Table of maximum shift of a host atom, gap between filled and empty levels and outward shift of the neighbours for tellurium vacancies

Calculated values (PBE, VASP) of the maximum shift of a host atom, gap between filled and empty levels and outward shift of the neighbours for 18 tellurium vacancies follow.

| crystal | crystal structure | defect | max. shift of a host atom (Å) | gap between filled and empty levels (eV) | mean outward shift of neighbours (Å) |
|---|---|---|---|---|---|
| MgZnCdTe3 | P3m1 | Te vacancy (next to 1 Cd and 3 Zn), cell of 23 atoms | 1.3 | 1.1 | −0.04 |
| ZnTe | zinc blende | Te vacancy, cell of 31 atoms | 1.2 | 1.4 | −0.09 |
| Mg2Zn2HgTe5 | R3m | Te vacancy (site 4 of 5), cell of 29 atoms | 1.2 | 0.8 | 0.03 |
| Cd5Te3Se2 | Cm | Te vacancy (site 2 of 3), cell of 29 atoms | 0.9 | 0.9 | −0.13 |
| ZnCdTe2 | R3m | Te vacancy (next to 3 Cd and 1 Zn), cell of 27 atoms | 0.8 | 1.2 | −0.39 |
| Cd2TeSe | P3m1 | Te vacancy, +1.5% biaxial strain in the (0001) plane, cell of 35 atoms | 0.8 | 0.6 | −0.34 |
| Sb6Te8Se | Cm | Te vacancy (site 2 of 8), cell of 29 atoms | 0.8 | 0.2 | −0.11 |
| SnTe | rock salt | Te vacancy, cell of 31 atoms | 0.6 | 0.3 | −0.18 |
| RbFeTe2 | C2/c | Te vacancy, cell of 31 atoms | 0.5 | 0.3 | 0.48 |
| Cs2Te3 | Cmc2_1 | Te vacancy (7-fold site), cell of 29 atoms | 0.5 | 0.5 | −0.30 |
| ScBi2SbTe4Se2 | – | Te vacancy (next to 1 Sb and 2 Sc), sheet, cell of 19 atoms | 0.4 | 0.4 | −0.05 |
| MgTe | P6_422 | Te vacancy, cell of 23 atoms | 0.4 | 0.6 | −0.33 |
| Bi2Sb2Te2SeS3 | – | Te vacancy (next to 2 Bi and 4 Sb), sheet, cell of 19 atoms | 0.3 | 0.0 | −0.12 |
| SnBiSbTe4 | – | Te vacancy (next to 3 Sb and 3 Sn), sheet, cell of 27 atoms | 0.3 | 0.1 | −0.11 |
| Bi2Sb2Te4SeS | – | Te vacancy (site 4 of 4), sheet, cell of 19 atoms | 0.2 | 0.3 | −0.08 |
| Bi2TeSe2 | – | Te vacancy, sheet, cell of 34 atoms | 0.2 | 0.4 | −0.10 |
| ReTeS | F-43m | Te vacancy, cell of 23 atoms | 0.1 | 0.0 | 0.05 |
| CaTe | rock salt | Te vacancy, cell of 31 atoms | 0.1 | 0.2 | −0.06 |

As a rule, a larger gap between filled and empty levels goes with a larger maximum shift of a host atom, though not in every case. The tendency fails for the Te vacancy in MgTe and the Te vacancy in Sb6Te8Se. Although the Te vacancy in MgTe has the larger gap between filled and empty levels (0.6 eV against 0.2 eV), its maximum shift of a host atom is smaller (0.4 Å against 0.8 Å). One more exception: for the Te vacancy in ZnCdTe2 the gap between filled and empty levels is larger than for the Te vacancy in Mg2Zn2HgTe5, 1.2 eV compared with 0.8 eV, but the maximum shift of a host atom is smaller, 0.8 Å compared with 1.2 Å. Mean gap between filled and empty levels: 1.1 eV for the 4 crystals that contain zinc, 0.3 eV for the rest.